For 6 crystals that contain arsenic, the effective electron mass and band gap were computed with PBE using ABINIT 10.8.3, and the results are collected in the following table. All structures were relaxed beforehand with PBEsol, and these geometries were kept for the present calculations.

| crystal | electron mass (mₑ) | band gap (eV) |
|---|---|---|
| RbLuAsI (R3m) | 0.71 | 1.99 |
| Al2AsP (R3m) | 0.32 | 1.38 |
| Al4As3P (P-43m) | 0.30 | 1.35 |
| Al4AsP3 (P-43m) | 0.30 | 1.29 |
| AlAgAs2P2 (C2) | 0.25 | 0.95 |
| Al2SbAs (P-4m2) | 0.13 | 0.71 |

The smallest effective electron mass was calculated for Al2SbAs, 0.13 mₑ, whereas RbLuAsI reaches the largest effective electron mass in the set, 0.71 mₑ. In general, the band gap is larger where the effective electron mass is larger. With PBE, band gaps are generally obtained smaller than in measurements.